This table lists the volume per atom and density of 9 crystals of two elements, as calculated with rev-vdW-DF2 in CP2K. The column for mean atomic mass is derived from the formula alone.

```
crystal	structure	volume per atom (Å³)	density (g/cm³)	mean atomic mass (u)
PtGe	R-3m	22.42	9.9	134
SiGe3	C2/m	23.00	4.4	61
TaW2	Fmmm	16.45	18.5	183
Bi2Te3	R-3m	36.03	7.4	160
SnO2	Pbcn	12.47	6.7	50
Al2Ru	Fddd	14.05	6.1	52
RuO2	P4_2/mnm	10.63	6.9	44
Li3Bi	Fm-3m	19.22	5.0	57
MgH2	rutile	10.42	1.4	9
```

The highest density in the table belongs to TaW2 (18.5 g/cm³), the lowest to MgH2 (1.4 g/cm³). Crystals with a higher density mostly have a higher mean atomic mass as well. Against the tendency, RuO2 has a higher density than SiGe3 (6.9 g/cm³ against 4.4 g/cm³) and still a mean atomic mass that is lower, 44 u against 61 u. SiGe3 has heavier atoms than RuO2, yet it is less dense. The reason is the volume per atom, 23.00 Å³ for SiGe3 against 10.63 Å³ for RuO2, since density equals mean atomic mass over volume per atom. Similarly, the density of SnO2 (6.7 g/cm³) is higher than that of Li3Bi (5.0 g/cm³), and yet the mean atomic mass of SnO2, 50 u, is lower than the 57 u of Li3Bi. More room per atom explains why Li3Bi is less dense than SnO2 even with heavier atoms. Its volume per atom is 19.22 Å³, compared with 12.47 Å³ for SnO2, and density is mean atomic mass divided by volume per atom.